## Crystals of space group Pa-3: mean nearest-neighbour distance and density

Calculations with PET-OMat-S in UPET 0.3.1 gave the mean nearest-neighbour distance and density listed here for 9 crystals of space group Pa-3. The mean atomic mass is taken from the formula rather than from the calculations.

| crystal | mean nearest-neighbour distance (Å) | density (g/cm³) | mean atomic mass (u) |
|---|---|---|---|
| GaP | 2.3425 | 4.351 | 50.35 |
| GaAs | 2.4536 | 5.474 | 72.32 |
| GaSb | 2.6742 | 5.792 | 95.74 |
| NiSe2 | 2.4712 | 6.845 | 72.21 |
| FeSe2 | 2.3878 | 7.412 | 71.26 |
| PdAs2 | 2.4834 | 7.593 | 85.42 |
| PdTe2 | 2.7683 | 8.027 | 120.54 |
| HfO2 | 2.1133 | 10.080 | 70.16 |
| PtBi2 | 2.8263 | 12.738 | 204.35 |

Where the mean nearest-neighbour distance is larger, the mean atomic mass is mostly higher too. GaP departs from this pattern relative to HfO2. Its mean nearest-neighbour distance is larger, 2.3425 Å against 2.1133 Å, while its mean atomic mass is lower, 50.35 u against 70.16 u. In GaP 2.3425 Å, GaAs 2.4536 Å, GaSb 2.6742 Å, only one element changes, down its group, and the mean nearest-neighbour distance grows with every step.